## Point defects in crystals that contain silicon, with distance to the site's neighbours and maximum gap near the Fermi level

Given below are distance to the site's neighbours and maximum gap near the Fermi level of 9 point defects in crystals that contain silicon, as calculated with PBE using VASP.

```
crystal  crystal structure                                          defect  mean distance to neighbours (Å)  max. gap near the Fermi level (eV)
Si5Ge                 C2/m                      Sn-doped, cell of 24 atoms                           2.5480                               0.472
Si11Sn                  Cm                       P-doped, cell of 36 atoms                           2.4470                               0.458
SnSiO4                Cmmm                       P-doped, cell of 24 atoms                           2.2563                               0.645
HfSiO4            I4_1/amd                                        12.5% Nb                           2.1841                               3.278
SiSnC2               P-4m2                       N-doped, cell of 32 atoms                           2.0795                               0.837
Si5SnC6                 Cm                       B-doped, cell of 24 atoms                           1.9999                               1.804
SiC                    R3m                                        4.76% Al                           1.9930                               1.527
TiSiO4                  C2  25% N, +0.5% biaxial strain in the (110) plane                           1.7830                               2.681
SiO2                   I-4                       B-doped, cell of 36 atoms                           1.4627                               5.221
```

Where the maximum gap near the Fermi level is larger, the distance to the site's neighbours is usually smaller. Against this trend, the distance to the site's neighbours of HfSiO4 with 12.5% Nb (2.1841 Å) is larger than that of SiC with 4.76% Al (1.9930 Å), even though the maximum gap near the Fermi level of HfSiO4 with 12.5% Nb (3.278 eV) is larger than that of SiC with 4.76% Al (1.527 eV). Averaged over the 4 crystals that contain oxygen, the distance to the site's neighbours is 1.9215 Å. Over the remaining crystals it is 2.2135 Å.